# Crystals of space group I-4m2 that contain arsenic: maximum zone-centre phonon frequency without LO shift and isotopically pure lattice thermal conductivity at 300 K

What follows are the calculated maximum zone-centre phonon frequency without LO shift and isotopically pure lattice thermal conductivity at 300 K of 11 crystals of space group I-4m2 that contain arsenic. The method was r2SCAN, and the program was the unnamed code.

```
crystal      max. phonon at Γ, no LO shift (cm⁻¹)  lattice thermal conductivity at 300 K, single isotopes (W/(m K))
Al3Ga2As5                                   394.4                                                              39.0
Ga3As2P                                     355.1                                                              37.3
GaIn2As2P                                   317.9                                                              24.6
Ga3SbAs2                                    254.1                                                              24.2
AlGa2In2As5                                 366.5                                                              19.6
Ga3In2As5                                   266.3                                                              18.1
GaIn2As3                                    245.0                                                              17.1
Al2In3As5                                   362.9                                                              15.8
GaIn2SbAs2                                  232.4                                                              10.1
In2CuAsTe2                                  207.4                                                               8.9
In2CuAsSe2                                  221.2                                                               7.3
```

Al3Ga2As5 has the highest maximum zone-centre phonon frequency without LO shift in the table. The lowest belongs to In2CuAsTe2. In most cases, the crystals with the higher maximum zone-centre phonon frequency without LO shift also show the higher isotopically pure lattice thermal conductivity at 300 K.

Al2In3As5 and Ga3SbAs2 break the pattern. The maximum zone-centre phonon frequency without LO shift of Al2In3As5, 362.9 cm⁻¹, is higher than the 254.1 cm⁻¹ of Ga3SbAs2. Even so, its isotopically pure lattice thermal conductivity at 300 K is lower: 15.8 W/(m K) against 24.2 W/(m K). Among the crystals, 3 contain aluminium. Their mean maximum zone-centre phonon frequency without LO shift is 374.6 cm⁻¹, compared with 262.4 cm⁻¹ for the others.